Net spin moment per atom and formation energy of crystals of four elements

The table lists the net spin moment per atom and formation energy of 9 crystals of four elements, calculated with PBE+U in VASP 6.6.1. Unlike the other columns, the mean atomic mass follows directly from the formula.

| crystal | net moment per atom (μB) | formation energy (eV/atom) | mean atomic mass (u) |
|---|---|---|---|
| Mn2MoBiO8 (C2/m) | 0.583 | -1.79 | 45.23 |
| MgMnW2O8 (C2/m) | 0.417 | -2.31 | 47.91 |
| Mn2FeMoO6 (P1) | 0.400 | -1.93 | 35.77 |
| CrNi3Ag4O8 (R-3m) | 0.375 | -0.94 | 49.22 |
| CsCrCoF6 (C2/m) | 0.333 | -2.89 | 39.76 |
| BaSr3VO6 (R-3c) | 0.091 | -2.91 | 49.74 |
| K2Ta4V2O13 (C2/m) | 0.000 | -2.98 | 52.95 |
| KNaCo2F6 (Cmcm) | 0.000 | -2.63 | 29.39 |
| MnTlSnF7 (Cmcm) | 0.000 | -2.74 | 51.10 |

Looking across the table, net spin moment per atom and formation energy mostly move together, a larger net spin moment per atom usually meaning a higher formation energy. Compare MgMnW2O8 and CrNi3Ag4O8: MgMnW2O8 has the larger net spin moment per atom, 0.417 μB against 0.375 μB, yet its formation energy of -2.31 eV/atom is lower than the -0.94 eV/atom found for CrNi3Ag4O8. Another exception is CsCrCoF6. Compared with KNaCo2F6, it has a larger net spin moment per atom, 0.333 μB against 0.000 μB, yet a formation energy that is lower, -2.89 eV/atom against -2.63 eV/atom.